## Computed density, mean nearest-neighbour distance and formation energy of crystals of space group Pm that contain arsenic

UPET calculations at the PET-OMat-S level provide the density, mean nearest-neighbour distance and formation energy listed here for 9 crystals of space group Pm that contain arsenic. The column for mean atomic mass is derived from the formula alone.

| crystal | density (g/cm³) | mean nearest-neighbour distance (Å) | mean atomic mass (u) | formation energy (eV/atom) |
|---|---|---|---|---|
| In8Sb3As5 | 5.344 | 2.72 | 104 | -0.1716 |
| In4SbAs2N | 5.708 | 2.46 | 93 | -0.0041 |
| GaIn5As6 | 5.280 | 2.62 | 91 | -0.2404 |
| AlTlAsP | 5.447 | 2.48 | 84 | -0.1545 |
| AlGaIn8As8P2 | 5.009 | 2.59 | 84 | -0.2497 |
| NiCu3Sb3As5 | 6.961 | 2.48 | 82 | 0.0093 |
| In2AsN | 5.966 | 2.34 | 80 | 0.0839 |
| Ga2AsN | 5.498 | 2.13 | 57 | -0.1260 |
| Al2AsN | 3.663 | 2.08 | 36 | -0.5966 |

Crystals with a larger mean nearest-neighbour distance mostly have a higher mean atomic mass as well. Against the tendency, AlGaIn8As8P2 has a larger mean nearest-neighbour distance than In4SbAs2N (2.59 Å against 2.46 Å) and still a mean atomic mass that is lower, 84 u against 93 u. The largest mean nearest-neighbour distance in the table belongs to In8Sb3As5 (2.72 Å), the smallest to Al2AsN (2.08 Å). Down the group, with all else equal, the mean nearest-neighbour distance rises step by step: Al2AsN 2.08 Å, Ga2AsN 2.13 Å, In2AsN 2.34 Å.